# Table of maximum atomic spin moment and density of states near the Fermi level for crystals of three elements

This table lists the maximum atomic spin moment and density of states near the Fermi level of 14 crystals of three elements, which I calculated with r2SCAN+rVV10 in VASP. Before these calculations, the crystal structures were relaxed with LDA. The mean atomic mass follows from the chemical formula alone, so it is not a computed result.

```
crystal            max. spin moment of an atom (μB)  mean atomic mass (u)  DOS within 0.2 eV of the Fermi level (states/eV per atom)
SmGa2Pd2 (I4/mmm)                             5.359                   101                                                      1.228
MnNiAg2 (P4/mmm)                              4.032                    82                                                      0.453
MnFe2Ni3 (P4/mmm)                             3.227                    57                                                      0.561
MnZn2Ni (P4/mmm)                              3.177                    61                                                      0.540
MnCrGe2 (Heusler)                             3.071                    63                                                      0.278
CrCoAs (P4/nmm)                               2.595                    62                                                      0.852
MnCrGa2 (Heusler)                             2.480                    62                                                      0.420
MnCrAl2 (Heusler)                             2.457                    40                                                      0.385
MnAl2Ni (P4/mmm)                              2.437                    42                                                      0.424
ScTa2Fe (P4/mmm)                              1.472                   116                                                      0.734
ZrTa2Fe (P4/mmm)                              1.444                   127                                                      0.834
HfTa2Fe (P4/mmm)                              1.435                   149                                                      0.755
Ta2MnFe (P4/mmm)                              1.354                   118                                                      0.572
FeHSe2 (Pnnm)                                 0.772                    54                                                      0.146
```

In this table SmGa2Pd2 reaches the largest maximum atomic spin moment, 5.359 μB, while FeHSe2 has the smallest maximum atomic spin moment, 0.772 μB. In this table I see no clear relation between the mean atomic mass and the maximum atomic spin moment. The 6 crystals that contain iron have a mean maximum atomic spin moment of 1.617 μB, the others one of 3.201 μB.